# Crystals of space group Cmmm: volumes per atom

We look at the volumes per atom of 13 crystals of space group Cmmm. The numbers are calculated, not measured. The method is PBE, and the program is the unnamed code. The mean atomic mass follows from the formula, not from the calculations.

```
crystal     volume per atom (Å³)  mean atomic mass (u)
In2Se3                     36.66                 93.31
ZnSe7                      22.00                 77.27
YTiGeAs3                   25.31                 72.36
ScAl2Sb2As                 25.45                 69.56
HfMnN2                     15.87                 65.36
Zn2In2Cl5                  49.12                 59.74
SrSi4                      21.84                 39.99
B3As2                      13.73                 36.45
CsH5                       12.76                 22.99
Be3Al2                     15.69                 16.20
B5N                        11.07                 11.34
Mg2H3                      14.83                 10.33
LiH5                        6.08                  2.00
```

- A higher mean atomic mass usually means a larger volume per atom in this table. The link is a tendency, not an exact one.
- ZnSe7 and Zn2In2Cl5 do not fit the tendency. ZnSe7 has a higher mean atomic mass (77.27 u, against 59.74 u for Zn2In2Cl5). Its volume per atom is smaller all the same (22.00 Å³, against 49.12 Å³).
- The 3 crystals that contain hydrogen have a mean volume per atom of 11.22 Å³. The others have a mean of 23.67 Å³.